# Calculated maximum zone-centre phonon frequency without LO shift and volume per atom of crystals of space group R3m that contain nitrogen

The maximum zone-centre phonon frequency without LO shift and volume per atom of 15 crystals of space group R3m that contain nitrogen were computed with r2SCAN. The unnamed code was used for all runs, and the table shows the results.

| crystal | max. phonon at Γ, no LO shift (cm⁻¹) | volume per atom (Å³) |
|---|---|---|
| AlGaIn2N4 | 785 | 13.2 |
| YSc2GaN4 | 649 | 11.7 |
| ZnGeN2 | 793 | 11.5 |
| MgGeN2 | 841 | 11.9 |
| B4P3N | 981 | 10.3 |
| In2AsN | 486 | 21.5 |
| AlIn4N5 | 761 | 14.5 |
| AlGaPN | 560 | 15.3 |
| AlInSbN | 682 | 21.6 |
| Al2In3N5 | 788 | 13.5 |
| Ga2In5N7 | 684 | 14.4 |
| Al2PN | 658 | 15.0 |
| Sc3GaInN5 | 664 | 11.2 |
| MgSiN2 | 1066 | 10.8 |
| GaAl3N4 | 842 | 10.7 |

The highest maximum zone-centre phonon frequency without LO shift belongs to MgSiN2, at 1066 cm⁻¹. The lowest belongs to In2AsN, at 486 cm⁻¹. In general, a larger volume per atom goes with a lower maximum zone-centre phonon frequency without LO shift.

Compare AlIn4N5 with YSc2GaN4. The volume per atom is 14.5 Å³ for AlIn4N5 and 11.7 Å³ for YSc2GaN4. The maximum zone-centre phonon frequency without LO shift is 761 cm⁻¹ for AlIn4N5 and 649 cm⁻¹ for YSc2GaN4, so it is higher for the crystal with the larger volume per atom. Al2In3N5 and Sc3GaInN5 form one more exception. The volume per atom is larger for Al2In3N5 (13.5 Å³) than for Sc3GaInN5 (11.2 Å³). The maximum zone-centre phonon frequency without LO shift, however, is higher for Al2In3N5. It is 788 cm⁻¹, compared with 664 cm⁻¹ for Sc3GaInN5.